### Crystals that contain antimony compared by density and volume per atom

Unnamed-code calculations with r2SCAN gave the density and volume per atom of the 9 crystals that contain antimony in the table. The mean atomic mass is taken from the formula, not computed.

```
crystal      structure  density (g/cm³)  volume per atom (Å³)  mean atomic mass (u)
In2Sb     antifluorite            5.923                  32.8                 117.1
In4Sb3As         P-4m2            5.571                  33.5                 112.4
NbSb       zinc blende            5.788                  30.8                 107.3
YSb        zinc blende            4.192                  41.7                 105.3
In4SbAs3         P-4m2            5.549                  30.1                 100.7
Ga3Sb2P           Imm2            5.214                  25.7                  80.6
Ga2SbP           P-4m2            4.993                  24.3                  73.0
Al3Sb2P           Imm2            3.764                  26.1                  59.2
SbS4             I-42m            3.508                  23.7                  50.0
```

A higher mean atomic mass generally goes with a larger volume per atom here, though not in every case. Not every pair fits. Although the mean atomic mass of In2Sb is higher than that of YSb (117.1 u, 105.3 u), its volume per atom, 32.8 Å³, is smaller than the 41.7 Å³ of YSb. No crystal in the table exceeds YSb in volume per atom (41.7 Å³), and none falls below SbS4 (23.7 Å³). With almost equal mean atomic masses, 107.3 u for NbSb and 105.3 u for YSb, the two crystals still differ clearly in volume per atom: 30.8 Å³ against 41.7 Å³.